Tabulated are calculated mean nearest-neighbour distance and ionisation energy (vdW-DF-cx, VASP 6.6.1) for 9 single layers.

```
crystal  mean nearest-neighbour distance (Å)  ionisation energy (eV)
BN                                    1.4504                   5.910
GeSnO4                                1.9790                   8.584
SnO                                   2.1410                   5.516
ZrNCl                                 2.3318                   6.715
WS2                                   2.4072                   5.799
GeSnS4                                2.4652                   6.560
GeSnSe4                               2.6136                   5.811
InSe                                  2.6535                   6.124
SnSe2                                 2.7204                   6.035
```

The ionisation energy is highest for GeSnO4, at 8.584 eV, and lowest for SnO, at 5.516 eV. Sorting by ionisation energy reveals no consistent pattern in the mean nearest-neighbour distance.

Despite similar ionisation energies, 5.910 eV and 5.799 eV, the mean nearest-neighbour distance of BN (1.4504 Å) differs clearly from that of WS2 (2.4072 Å). The mean ionisation energy is 6.985 eV for the 3 crystals that contain germanium and 6.016 eV for all others.